## Calculated density of states near the Fermi level, energy above the bulk and band gap: sheets that contain sulfur

Here we have 15 sheets that contain sulfur, and for each one the table lists the density of states near the Fermi level, energy above the bulk and band gap, all calculated with r2SCAN+D3(BJ) in GPAW 26.7.0.

| crystal | form | DOS within 0.2 eV of the Fermi level (states/eV per atom) | energy above the bulk (J/m²) | band gap (eV) |
|---|---|---|---|---|
| TaSeS | single layer | 0.79 | 0.435 | 0.00 |
| Cu2TeS | 4 layers | 0.65 | 0.689 | 0.00 |
| PdPtTeS | single layer | 0.59 | 0.845 | 0.00 |
| NbWTe2S2 | 2 layers | 0.57 | 0.543 | 0.00 |
| TaWTe2S2 | single layer | 0.54 | 0.515 | 0.00 |
| TaS2 | 5 layers | 0.52 | 0.479 | 0.00 |
| HfTaTe2S2 | single layer | 0.50 | 0.404 | 0.00 |
| NbMoS4 | single layer | 0.45 | 0.487 | 0.00 |
| NbSnS4 | 2 layers | 0.44 | 0.367 | 0.00 |
| TaSnS4 | single layer | 0.42 | 0.337 | 0.00 |
| NbW3S8 | single layer | 0.29 | 0.500 | 0.00 |
| TiSeS | 2 layers | 0.20 | 0.434 | 0.00 |
| TiSnSe3S | 2 layers | 0.18 | 0.335 | 0.00 |
| W2Te3S | 2 layers | 0.15 | 0.425 | 0.00 |
| HfSnTe2S2 | single layer | 0.13 | 0.304 | 0.00 |

Nothing in the table has an energy above the bulk above that of PdPtTeS, 0.845 J/m², or below that of HfSnTe2S2, 0.304 J/m². Most of the time, the crystal with the higher density of states near the Fermi level is also the one with the higher energy above the bulk. Take TaSeS and TaWTe2S2, though. The density of states near the Fermi level of TaSeS is higher, 0.79 states/eV per atom to 0.54 states/eV per atom, but its energy above the bulk, at 0.435 J/m², is lower than the 0.515 J/m² of TaWTe2S2.